**A table of longitudinal speed of sound, Debye temperature, bulk modulus and Young's modulus for crystals that contain germanium**

For 12 crystals that contain germanium, the table gives the longitudinal speed of sound, Debye temperature, bulk modulus and Young's modulus. These are calculated values, obtained with MACE-MPA-0 in MACE.

| crystal | structure | longitudinal speed of sound (km/s) | elastic Debye temperature (K) | bulk modulus (GPa) | Young's modulus (GPa) |
|---|---|---|---|---|---|
| NiPdGe | Pmn2_1 | 4.0 | 231.08 | 119 | 72.2 |
| Si4Ge3Pb4C5 | Pm | 3.7 | 234.86 | 63 | 63.2 |
| AlGa3GeSb2Te | Cm | 4.0 | 237.70 | 48 | 61.0 |
| NiPtGe | Pmmn | 4.4 | 274.69 | 176 | 136.9 |
| GaRu3Ge2 | P6/mmm | 5.1 | 313.00 | 152 | 132.3 |
| Hf3Rh3Si2Ge | P-6 | 5.2 | 359.90 | 190 | 217.3 |
| CoNi2Si3Ge3 | Imm2 | 5.7 | 367.04 | 138 | 118.0 |
| Zr3CoPd2Ge3 | Amm2 | 5.4 | 384.47 | 151 | 190.3 |
| Ir8Si7Ge | R3 | 5.5 | 385.12 | 277 | 279.9 |
| Zr2Hf2GeO10 | R-3m | 6.7 | 506.03 | 232 | 236.4 |
| SiGe2C3 | Cm | 6.9 | 535.18 | 140 | 169.8 |
| Si3Ge5Sn2C10 | C2 | 7.6 | 623.07 | 175 | 256.5 |

Crystals with a higher Young's modulus mostly have a higher bulk modulus as well, though the trend is not strict. The trend does not hold for Zr3CoPd2Ge3 and NiPtGe. With 190.3 GPa against 136.9 GPa, Zr3CoPd2Ge3 has the higher Young's modulus, and still its bulk modulus, at 151 GPa, is lower than that of NiPtGe, at 176 GPa. SiGe2C3 and GaRu3Ge2 also go against the tendency. The Young's modulus of SiGe2C3 is higher (169.8 GPa against 132.3 GPa), but its bulk modulus (140 GPa) is lower than that of GaRu3Ge2 (152 GPa).